**Worked example: density of states near the Fermi level and Fermi velocity of crystals that contain platinum**

The density of states near the Fermi level and Fermi velocity of 11 crystals that contain platinum were calculated with vdW-DF-cx in SIESTA, and the results are collected in the following table. The crystal structures used here had been relaxed beforehand with another method, PBEsol.

| crystal | DOS within 0.2 eV of the Fermi level (states/eV per atom) | mean Fermi velocity (×10⁵ m/s) |
|---|---|---|
| AgPt (P3m1) | 0.7 | 5.1 |
| FePt (CsCl type) | 1.4 | 3.0 |
| Zn2NiPt (Pmmm) | 0.3 | 8.2 |
| ZrPt (Cmcm) | 0.4 | 4.3 |
| CoNiPt (Imm2) | 1.0 | 3.2 |
| PtIr (CsCl type) | 1.5 | 3.5 |
| PtW3 (Cu3Au type) | 0.7 | 6.4 |
| LuPtSn2 (P4/mmm) | 0.5 | 7.0 |
| CoNiPt2 (Cmmm) | 1.3 | 3.0 |
| Fe2NiPt (R-3m) | 0.9 | 3.5 |
| LaPt (Cmcm) | 0.7 | 5.5 |

There is a general tendency for the Fermi velocity to be lower in crystals whose density of states near the Fermi level is higher, even if not every pair follows it. A case that runs against it is PtW3, whose density of states near the Fermi level of 0.7 states/eV per atom exceeds the 0.4 states/eV per atom of ZrPt, while its Fermi velocity of 6.4 ×10⁵ m/s is higher than the value for ZrPt, 4.3 ×10⁵ m/s.